This table gives 11 crystals that contain aluminium with their effective hole mass and mean nearest-neighbour distance, calculated in GPAW with PBE+D3(BJ).

<table>
<tr><th>crystal</th><th>hole mass (mₑ)</th><th>mean nearest-neighbour distance (Å)</th></tr>
<tr><td>AlIn3Se4 (P3m1)</td><td>0.21</td><td>2.6067</td></tr>
<tr><td>AlBBiAs (R3m)</td><td>0.08</td><td>2.2500</td></tr>
<tr><td>AlHO2 (Pmn2_1)</td><td>1.13</td><td>1.3632</td></tr>
<tr><td>AlGa2In9Se12 (P31m)</td><td>0.16</td><td>2.6044</td></tr>
<tr><td>AlAsSe2S2 (P-4)</td><td>0.64</td><td>2.2902</td></tr>
<tr><td>Al4Ga2SbAs4P (C222)</td><td>0.21</td><td>2.4439</td></tr>
<tr><td>AlGaS3 (Pmn2_1)</td><td>1.18</td><td>2.2351</td></tr>
<tr><td>AlB5N6 (P-62m)</td><td>0.92</td><td>1.4858</td></tr>
<tr><td>Al5Ga3Te2Se3S3 (P3m1)</td><td>0.32</td><td>2.4631</td></tr>
<tr><td>AlGa3SeS3 (P3m1)</td><td>0.43</td><td>2.3771</td></tr>
<tr><td>Al4Te2SeS (P3)</td><td>0.34</td><td>2.4987</td></tr>
</table>

Mean nearest-neighbour distance spans from 1.3632 Å for AlHO2 to 2.6067 Å for AlIn3Se4. Crystals with a larger effective hole mass mostly have a smaller mean nearest-neighbour distance, with some exceptions. Al4Te2SeS and AlBBiAs go against this: Al4Te2SeS has the larger effective hole mass (0.34 mₑ against 0.08 mₑ) but the larger mean nearest-neighbour distance (2.4987 Å against 2.2500 Å).